## Maximum atomic spin moments for a set of crystals that contain titanium

We calculate the maximum atomic spin moments of 8 crystals that contain titanium. We use PW91 and run the calculations in VASP 6.6.1. The table below shows the results. We take the structures as relaxed with PBE. The mean atomic mass is not a calculated result. It follows from the formula alone.

| crystal | structure | max. spin moment of an atom (μB) | mean atomic mass (u) |
|---|---|---|---|
| TiMnZnO4 | Imma | 4.185 | 33.17 |
| TiMnCo2 | Heusler | 3.045 | 55.17 |
| Ca2TiMnO6 | P4/mmm | 2.556 | 27.90 |
| Ti2VWO8 | C2/m | 1.748 | 38.21 |
| TiV3SnC3 | P3m1 | 1.444 | 44.43 |
| TiV3O8 | Pmmm | 1.049 | 27.39 |
| TiV3O8 | Pmm2 | 1.023 | 27.39 |
| TiV3O8 | Immm | 0.987 | 27.39 |

Crystals with a higher mean atomic mass mostly have a larger maximum atomic spin moment as well. TiMnZnO4 has a mean atomic mass of 33.17 u and a maximum atomic spin moment of 4.185 μB. TiV3SnC3 has a higher mean atomic mass, 44.43 u. Its maximum atomic spin moment, 1.444 μB, is nonetheless smaller. This pair goes against the trend. The 5 crystals that contain vanadium have a mean maximum atomic spin moment of 1.250 μB. The others have a mean of 3.262 μB. The maximum atomic spin moment of TiMnZnO4 is 4.185 μB. This is the largest value here. The smallest value belongs to TiV3O8 (Immm), at 0.987 μB.